# Minimum direct gaps of crystals that contain germanium

We calculate the minimum direct gaps of 10 crystals that contain germanium with HSE12, using VASP 6.6.1, and collect the results in the table below. All structures come from a prior relaxation with HSE06. The column for mean atomic mass comes from the formula alone.

\begin{tabular}{lrr}
\hline
crystal & mean atomic mass (u) & minimum direct gap (eV) \\
\hline
Cu2GePbSe2S2 (C2) & 79 & 2.581 \\
GeTe (R3m) & 100 & 1.123 \\
Ge2Bi2S5 (Cm) & 80 & 1.211 \\
Ge2Bi2Se5 (Cm) & 106 & 0.880 \\
MgBe3Ge4P8 (C2) & 37 & 2.088 \\
MgCu2GeSe2S2 (C2) & 56 & 2.079 \\
ZnCu2GeSe2S2 (C2) & 61 & 1.692 \\
Ge2Bi2Te5 (Cm) & 133 & 0.671 \\
CaCu2GeSe2S2 (C2) & 58 & 2.640 \\
CdCu2GeSe2S2 (C2) & 67 & 1.652 \\
\hline
\end{tabular}

Most crystals that have a larger minimum direct gap show a lower mean atomic mass. The tendency does not hold for Cu2GePbSe2S2 and MgCu2GeSe2S2. With 2.581 eV against 2.079 eV, Cu2GePbSe2S2 has the larger minimum direct gap, yet its mean atomic mass (79 u) is higher than that of MgCu2GeSe2S2 (56 u). We see a steady fall of the minimum direct gap in the series Ge2Bi2S5 1.211 eV, Ge2Bi2Se5 0.880 eV, Ge2Bi2Te5 0.671 eV, in which one element moves down its group. A mean minimum direct gap of 0.921 eV holds for the 3 crystals that contain bismuth, against 1.979 eV for the remaining ones. CaCu2GeSe2S2 shows the largest minimum direct gap in the table, at 2.640 eV, while Ge2Bi2Te5 has the smallest, at 0.671 eV.